Point defects in crystals that contain carbon: computed maximum shift of a host atom, defect formation energy and outward shift of the neighbours

Below you find the maximum shift of a host atom, defect formation energy and outward shift of the neighbours for 11 point defects in crystals that contain carbon. The numbers are calculated values. We used PET-OMAD-S in UPET.

| crystal | crystal structure | defect | max. shift of a host atom (Å) | defect formation energy (eV) | mean outward shift of neighbours (Å) |
|---|---|---|---|---|---|
| SiPbC2 | R3m | Pb-on-Si antisite, −1% biaxial strain in the (0001) plane, cell of 28 atoms | 0.30 | 2.50 | 0.30 |
| TaSiSnC | Pmm2 | Ta vacancy, cell of 31 atoms | 0.43 | 1.11 | 0.15 |
| TaMoC2 | P-6m2 | Mo vacancy, cell of 35 atoms | 0.18 | 6.38 | 0.15 |
| SiC | zinc blende | C vacancy, cell of 53 atoms | 0.08 | 2.81 | 0.08 |
| TaNbC2 | Pmma | C vacancy (next to 4 Nb and 2 Ta), cell of 31 atoms | 0.09 | 0.50 | 0.05 |
| HfTaC2 | R-3m | Hf vacancy, cell of 27 atoms | 0.08 | 6.55 | 0.04 |
| Ta2C | CdI2 type | C vacancy, −1.5% biaxial strain in the (0001) plane, cell of 26 atoms | 0.04 | 2.42 | 0.03 |
| HfTa2NbC4 | P2/m | Hf-on-Ta antisite (site 2 of 2), cell of 32 atoms | 0.03 | -0.69 | 0.03 |
| HfTi3CN | Amm2 | C-on-N antisite, cell of 24 atoms | 0.03 | 2.33 | 0.02 |
| ZrTa5C6 | P-3m1 | Ta vacancy (site 2 of 3), cell of 35 atoms | 0.08 | 4.73 | 0.02 |
| Ti4AlGaC2 | P-6m2 | Ti-on-Ga antisite, cell of 32 atoms | 0.09 | 1.29 | 0.01 |

Crystals with a larger outward shift of the neighbours tend to have a larger maximum shift of a host atom as well. The tendency does not always hold. For the C vacancy in Ta2C the outward shift of the neighbours is 0.03 Å, for the Ti-on-Ga antisite in Ti4AlGaC2 it is 0.01 Å. The maximum shift of a host atom of the C vacancy in Ta2C is 0.04 Å, which is smaller than the 0.09 Å of the Ti-on-Ga antisite in Ti4AlGaC2. The defect energies are for neutral defects, with atoms exchanged with the pure elements.